I ran r2SCAN calculations in the unnamed code for 11 point defects in crystals that contain platinum and collected their distance to the site's neighbours, density of states near the Fermi level and change in volume per atom in the table below.

```
crystal,crystal structure,defect,mean distance to neighbours (Å),DOS within 0.4 eV of the Fermi level (states/eV per atom),change in volume (%)
ThLaPt4Si4,Cmmm,"As-doped, cell of 30 atoms",2.871,0.37,2.76
Al3Pt2,P-3m1,"Zn-doped, cell of 45 atoms",2.803,0.19,0.01
Pt5Rh3,I4/mmm,"Ag-doped, cell of 32 atoms",2.767,1.50,0.30
Pt3Rh,Cu3Au type,8.33% Pd,2.762,1.56,-0.19
Pt,fcc,"Mo-doped, cell of 27 atoms",2.743,1.30,-0.05
CuPt,R-3m,"Ag-doped, cell of 32 atoms",2.703,0.46,0.38
Ti3PtSi4,Pm,"Ta-doped, cell of 32 atoms",2.654,0.55,0.33
BaPtSi3,I4mm,"Ag-doped, cell of 25 atoms",2.647,0.31,1.48
CoPtSiGe,Pmc2_1,"Fe-doped, cell of 32 atoms",2.553,0.26,-0.01
Co13Pt3,P-6m2,"Fe-doped, cell of 48 atoms",2.539,0.80,-0.71
CoPtO2,R-3m,"Cl-doped, cell of 28 atoms",2.103,0.39,3.99
```

As-doped ThLaPt4Si4 has the largest distance to the site's neighbours in the table, at 2.871 Å, and Cl-doped CoPtO2 the smallest distance to the site's neighbours, at 2.103 Å. Within this table, the distance to the site's neighbours does not follow the density of states near the Fermi level in either direction. The 3 crystals that contain cobalt have a mean distance to the site's neighbours of 2.398 Å. For the others the mean is 2.744 Å.